### Calculated longitudinal speed of sound, transverse speed of sound, maximum zone-centre phonon frequency without LO shift and bulk modulus of crystals that contain copper

The following table gives calculated values for the longitudinal speed of sound, transverse speed of sound, maximum zone-centre phonon frequency without LO shift and bulk modulus of 19 crystals that contain copper. The calculations were carried out in the unnamed plane-wave code with PBEsol.

\begin{tabular}{lrrrr}
\hline
crystal & longitudinal speed of sound (km/s) & transverse speed of sound (km/s) & max. phonon at Γ, no LO shift (cm⁻¹) & bulk modulus (GPa) \\
\hline
Ti2AlCuO6 (R3) & 8.098 & 4.099 & 707.59 & 208.55 \\
AlCuO2 (P6\_3/mmc) & 7.550 & 4.023 & 834.86 & 181.92 \\
AlCuRu2 (I-4m2) & 5.876 & 2.749 & 303.10 & 228.60 \\
Ti2CuRh (P4mm) & 5.720 & 2.887 & 294.77 & 165.83 \\
CoCu2 (I4/mmm) & 5.435 & 2.666 & 254.83 & 187.40 \\
Al2Cu2TeS3 (C2) & 5.407 & 2.777 & 420.62 & 79.82 \\
Ba2Cu3O5 (Cmmm) & 5.198 & 2.756 & 566.66 & 104.69 \\
CdCu2SiSeO3 (Cm) & 4.922 & 2.184 & 870.47 & 106.79 \\
Ta3Co2Cu (P4/mmm) & 4.631 & 2.100 & 217.49 & 223.74 \\
Mg2GaCuSe4 (I-42m) & 4.385 & 2.132 & 301.67 & 57.33 \\
Cu2PS4 (I-42m) & 4.339 & 2.119 & 505.36 & 46.92 \\
CuAg (Pmmn) & 4.267 & 1.860 & 209.44 & 136.33 \\
Ga2Cu2Te3S (C2) & 4.163 & 2.226 & 303.60 & 62.20 \\
ZrZnCu2Se4 (I-4) & 3.974 & 1.542 & 261.48 & 69.88 \\
CdCu2PbTeS3 (Cm) & 3.806 & 1.747 & 283.77 & 61.79 \\
In2CuAsTe2 (I-4m2) & 3.724 & 1.940 & 207.02 & 52.39 \\
CaCuBi (P6\_3mc) & 3.650 & 2.147 & 224.02 & 54.13 \\
La2CuAg (P4/mmm) & 3.278 & 1.525 & 118.34 & 58.12 \\
Cu2HIO (Pnma) & 3.009 & 1.493 & 3483.72 & 31.90 \\
\hline
\end{tabular}

- Among these crystals, the bulk modulus is highest for AlCuRu2 and lowest for Cu2HIO, with values of 228.60 GPa and 31.90 GPa respectively.
- Broadly speaking, the longitudinal speed of sound increases with the bulk modulus in this set, so that a higher bulk modulus generally means a higher longitudinal speed of sound.
- Not every crystal fits this picture. For Ta3Co2Cu the bulk modulus is 223.74 GPa, which is higher than the 165.83 GPa of Ti2CuRh, but for Ti2CuRh the longitudinal speed of sound is 5.720 km/s, and that of Ta3Co2Cu, 4.631 km/s, is lower.
- One more exception can be observed. Here ZrZnCu2Se4 shows a higher bulk modulus than Mg2GaCuSe4, with 69.88 GPa against 57.33 GPa, while the longitudinal speed of sound of ZrZnCu2Se4 (3.974 km/s) is lower than that of Mg2GaCuSe4 (4.385 km/s).
- The 4 crystals that contain aluminium have a mean bulk modulus of 174.72 GPa, while the others have a mean of 94.63 GPa.